**Table of density and Fermi velocity for crystals of three elements**

Below are 6 crystals of three elements with their density and Fermi velocity. The values come from calculations with PBEsol, run in VASP.

```
crystal,structure,density (g/cm³),mean Fermi velocity (×10⁵ m/s)
TaCo2Cu,P4/mmm,12.609,4.2
TaWGe,P3m1,14.266,4.5
AlCu2Ag,P-3m1,7.917,8.2
LaGaCd,P-6m2,7.281,3.8
InCuO2,P3m1,6.410,2.0
Y2ScNb,Pmm2,5.292,2.4
```

Crystals with a higher Fermi velocity mostly have a higher density. Compare AlCu2Ag and TaCo2Cu. AlCu2Ag has a higher Fermi velocity, 8.2 ×10⁵ m/s against 4.2 ×10⁵ m/s. Yet its density is lower, 7.917 g/cm³ against 12.609 g/cm³. The density ranges from 5.292 g/cm³ for Y2ScNb to 14.266 g/cm³ for TaWGe.